## Crystals of space group Pmm2 and their calculated net spin moments per atom

The following values of net spin moments per atom were obtained from r2SCAN calculations in VASP 6.6.1 for 8 crystals of space group Pmm2. The geometries used here come from a relaxation carried out beforehand with PBE+U. The mean atomic mass is given by the formula of each crystal and does not come from the calculations.

| crystal | net moment per atom (μB) | mean atomic mass (u) |
|---|---|---|
| Ca3Mn2InO8 | 0.501 | 34 |
| MgFe11O16 | 0.154 | 32 |
| MnCr8Ni3O16 | 0.107 | 32 |
| V4Co7CuO16 | 0.071 | 33 |
| Cr3Fe9O16 | 0.026 | 33 |
| ZrCrPb2O6 | 0.000 | 65 |
| Sr2YNi3O7 | 0.000 | 42 |
| ZrV4Pb5O15 | 0.000 | 63 |

On the whole, a larger net spin moment per atom goes together with a lower mean atomic mass in this table. The tendency does not hold for every pair. For Ca3Mn2InO8, the net spin moment per atom is larger than for MnCr8Ni3O16 (0.501 μB and 0.107 μB), but the mean atomic mass is higher (34 u and 32 u).